Listed below are 9 point defects in crystals that contain lithium together with their change in volume per atom and distance to the site's neighbours. Each value comes from a calculation with PET-OMAD-S in UPET.

```
crystal     crystal structure                                                               defect  change in volume (%)  mean distance to neighbours (Å)
LiInMo3O8                P3m1                                           Bi-doped, cell of 26 atoms                 5.998                           2.2440
LiCo6P4                 P-6m2                                                             12.5% Te                 5.680                           2.4287
LiTlGe                 P6_3mc                                                               25% Sn                 1.048                           3.1287
LiCd                     R-3m                                                             6.25% In                 1.084                           3.0018
LiAg3                P6_3/mmc                       25% Zn, +3% biaxial strain in the (0001) plane                -0.335                           2.8439
Li2CdPd               Heusler                                                             12.5% In                 0.202                           2.6960
LiGeBO4                   I-4  Hg-doped, −1.2% biaxial strain in the (001) plane, cell of 56 atoms                 1.949                           2.1848
CaLi2ZrAs4               P4mm                                                             12.5% Mg                 0.968                           2.6876
LiC                      Immm                    6.25% Mg, −1.5% biaxial strain in the (100) plane                -0.304                           2.1563
```

There is no clear connection between the distance to the site's neighbours and the change in volume per atom of these crystals. The change in volume per atom ranges from -0.335 % for LiAg3 with 25% Zn to 5.998 % for Bi-doped LiInMo3O8.